Using SevenNet-0 in SevenNet, we calculated the minimum optical phonon frequency and mean nearest-neighbour distance of 12 crystals that contain lanthanum, and the results are collected in the table below.

| crystal | structure | min. optical phonon at Γ (cm⁻¹) | mean nearest-neighbour distance (Å) |
|---|---|---|---|
| La2ZrPbO6 | R32 | -225.8 | 2.196 |
| LaYCdO4 | I4mm | -159.8 | 2.140 |
| LaTaSiGeO8 | I-4m2 | 90.0 | 1.804 |
| LaInAg2Se2O2 | P4mm | -31.0 | 2.517 |
| La2AlFeO6 | Fm-3m | -204.3 | 2.069 |
| LaYTi2O6 | P4/mmm | -237.5 | 2.120 |
| LaY4As5 | R-3m | 49.8 | 2.941 |
| La2PdSiO6 | P4/mmm | -246.5 | 2.028 |
| NaLaTiNbO6 | F-43m | -180.0 | 2.140 |
| NaLaTi2O6 | P4/mmm | -72.9 | 2.100 |
| LaFe2SbO6 | R32 | -153.7 | 2.078 |
| La2AlInO6 | R-3 | 58.4 | 2.052 |

As far as this table goes, the mean nearest-neighbour distance and the minimum optical phonon frequency seem to be unrelated. No crystal in the table has a mean nearest-neighbour distance above that of LaY4As5, which comes to 2.941 Å, and none falls below that of LaTaSiGeO8, at 1.804 Å. A similar mean nearest-neighbour distance need not mean a similar minimum optical phonon frequency. LaFe2SbO6 and La2AlInO6 are all but level on mean nearest-neighbour distance, at 2.078 Å and 2.052 Å, but their minimum optical phonon frequency comes to -153.7 cm⁻¹ and 58.4 cm⁻¹ respectively. Readers scanning the phonon frequencies will find that imaginary values appear as negative numbers. A single one is enough to show that the structure cannot remain stable in this form.